Calculated maximum atomic spin moments of crystals of four elements

For 15 crystals of four elements, the maximum atomic spin moments were calculated with r2SCAN using VASP 6.6.1, and the results are given below. Before these calculations, all structures had been relaxed with PBE+U. The mean atomic mass requires no calculation beyond the formula itself.

```json
[
  {"crystal": "Na2Mn5Si4O14", "structure": "P1", "mean atomic mass (u)": 26.28, "max. spin moment of an atom (μB)": 4.5},
  {"crystal": "Na2Mn3Ge5O14", "structure": "P-1", "mean atomic mass (u)": 33.25, "max. spin moment of an atom (μB)": 4.5},
  {"crystal": "Li2MnCoO3", "structure": "P2_12_12_1", "mean atomic mass (u)": 25.11, "max. spin moment of an atom (μB)": 4.3},
  {"crystal": "RbLi7Mn2O6", "structure": "C2/m", "mean atomic mass (u)": 21.24, "max. spin moment of an atom (μB)": 4.3},
  {"crystal": "Sr2VFeO6", "structure": "I4/m", "mean atomic mass (u)": 37.80, "max. spin moment of an atom (μB)": 4.0},
  {"crystal": "LiFe2Co3O8", "structure": "R3m", "mean atomic mass (u)": 30.24, "max. spin moment of an atom (μB)": 4.0},
  {"crystal": "Na5FeGe2O8", "structure": "C2", "mean atomic mass (u)": 27.75, "max. spin moment of an atom (μB)": 4.0},
  {"crystal": "SrScFe2O5", "structure": "Pmma", "mean atomic mass (u)": 36.03, "max. spin moment of an atom (μB)": 3.9},
  {"crystal": "SrMnNiF7", "structure": "C2", "mean atomic mass (u)": 33.42, "max. spin moment of an atom (μB)": 3.8},
  {"crystal": "K3MgFe2F9", "structure": "Cmmm", "mean atomic mass (u)": 28.28, "max. spin moment of an atom (μB)": 3.7},
  {"crystal": "Na2Fe2Ge2O7", "structure": "Ama2", "mean atomic mass (u)": 31.92, "max. spin moment of an atom (μB)": 3.6},
  {"crystal": "Li2La2Mn3O10", "structure": "I4/mmm", "mean atomic mass (u)": 36.26, "max. spin moment of an atom (μB)": 2.8},
  {"crystal": "Sr3Cr2MoO9", "structure": "P6_3/mmc", "mean atomic mass (u)": 40.45, "max. spin moment of an atom (μB)": 2.7},
  {"crystal": "CsBaNiO3", "structure": "Cmce", "mean atomic mass (u)": 62.82, "max. spin moment of an atom (μB)": 1.8},
  {"crystal": "V2TlMo4O17", "structure": "P-3m1", "mean atomic mass (u)": 40.09, "max. spin moment of an atom (μB)": 0.1}
]
```

Sr3Cr2MoO9 and V2TlMo4O17 have nearly the same mean atomic mass, 40.45 u and 40.09 u, but clearly different maximum atomic spin moment: 2.7 μB against 0.1 μB. Crystals with a higher mean atomic mass mostly have a smaller maximum atomic spin moment, though not without exception. Against this tendency, Sr2VFeO6 combines a higher mean atomic mass than Na2Fe2Ge2O7 (37.80 u against 31.92 u) with a maximum atomic spin moment that is larger (4.0 μB against 3.6 μB). A further exception is Na2Mn3Ge5O14, which has a higher mean atomic mass than Na5FeGe2O8 (33.25 u against 27.75 u) but a larger maximum atomic spin moment (4.5 μB against 4.0 μB).

These calculations do not show whether all of these crystals can be made, and some exist only on paper.